For 14 films with (001) faces we calculated mean nearest-neighbour distance, work function and surface energy with PBE, using VASP, and collected the results in the table.

```
crystal	crystal structure	film	mean nearest-neighbour distance (Å)	work function (eV)	surface energy (J/m²)
Fe2CoRh(001)	Cmcm	6.2 Å	2.4671	4.793	2.039
TiNiSi(001)	P4/nmm	6.2 Å	2.4928	3.401	1.773
TiSi2(001)	Cmcm	8.9 Å	2.4790	4.503	1.598
Hf5CN4(001)	I4/m	4.6 Å	2.2096	2.758	1.628
Mg(001)	fcc	6.8 Å	3.1190	3.380	0.705
Rh(001)	fcc	9.6 Å	2.6590	5.082	2.374
NiRuSiGe(001)	P2_1	14.3 Å	2.3862	4.645	1.536
CoSi(001)	P2_13	6.7 Å	2.3064	4.552	1.901
Zn2As3I(001)	C2/c	11.6 Å	2.5129	4.739	0.645
NiS2(001)	Pnma	11.1 Å	2.1700	5.142	0.343
Ta2NbSi6(001)	C222	13.2 Å	2.5927	4.187	2.393
VPt2(001)	Immm	4.2 Å	2.7347	5.465	2.237
TaNbW2(001)	C2/c	6.9 Å	2.7390	4.680	2.829
HfTi2CN2(001)	Immm	13.9 Å	2.1341	3.208	2.566
```

Mg(001) tops the table in mean nearest-neighbour distance with 3.1190 Å, while HfTi2CN2(001) comes last with 2.1341 Å. In this table, the mean nearest-neighbour distance and the work function are not related in any clear way. NiS2(001) and HfTi2CN2(001) have nearly the same mean nearest-neighbour distance (2.1700 Å and 2.1341 Å) but clearly different work functions: 5.142 eV and 3.208 eV.